## Computed band gap and electron affinity of sheets that contain molybdenum

Listed are 8 sheets that contain molybdenum with their band gap and electron affinity, as calculated in GPAW 26.7.0 with PBE0@PBE. These calculations used structures relaxed previously with rev-vdW-DF2.

| crystal | form | band gap (eV) | electron affinity (eV) |
|---|---|---|---|
| MoO3 | 2 layers | 3.97 | 5.99 |
| CdMoTeO6 | single layer | 5.33 | 4.00 |
| MoS2 | 3 layers | 2.31 | 3.63 |
| WMoS4 | single layer | 3.00 | 3.39 |
| MoTe2 | single layer | 2.33 | 3.03 |
| WMoTe4 | single layer | 2.26 | 3.00 |
| WMoTe2Se2 | single layer | 2.40 | 3.00 |
| MoTeSe | 2 layers | 1.80 | 2.94 |

- On the whole, a larger band gap went with a larger electron affinity in this table.
- The comparison of WMoTe2Se2 with MoS2 ran the other way. With 2.40 eV against 2.31 eV, WMoTe2Se2 had the larger band gap, yet its electron affinity of 3.00 eV was smaller than the 3.63 eV of MoS2.
- At the top of the range in band gap stood CdMoTeO6 with 5.33 eV, and at the bottom MoTeSe with 1.80 eV.